A table of Fermi velocity and density of states near the Fermi level for crystals that contain lanthanum

Using GPAW 26.7.0 with r2SCAN, the Fermi velocity and density of states near the Fermi level were calculated for 7 crystals that contain lanthanum. The table below shows what came out. The atomic positions and cell shapes come from an earlier relaxation with PBE. The column with the mean atomic mass is different from the others, because it depends only on the formula and not on any calculation.

| crystal | structure | mean Fermi velocity (×10⁵ m/s) | mean atomic mass (u) | DOS within 0.2 eV of the Fermi level (states/eV per atom) |
|---|---|---|---|---|
| LaTe | rock salt | 6.8 | 133 | 0.7 |
| LaMgHg2 | Heusler | 7.7 | 141 | 0.4 |
| LaSe | rock salt | 7.0 | 109 | 0.6 |
| La3Ga | Cu3Au type | 3.2 | 122 | 1.3 |
| LaTl3 | Cu3Au type | 6.2 | 188 | 0.5 |
| CaLa2Zr | P-3m1 | 2.9 | 102 | 1.2 |
| LaBi | CsCl type | 3.4 | 174 | 0.6 |

In this table, a higher density of states near the Fermi level mostly comes with a lower Fermi velocity. We should read this as a tendency, since not every pair of crystals follows it. One exception is given by LaTe and LaBi, with values of density of states near the Fermi level of 0.7 states/eV per atom and 0.6 states/eV per atom and values of Fermi velocity of 6.8 ×10⁵ m/s and 3.4 ×10⁵ m/s. Here the crystal with the higher density of states near the Fermi level, LaTe, has the higher Fermi velocity.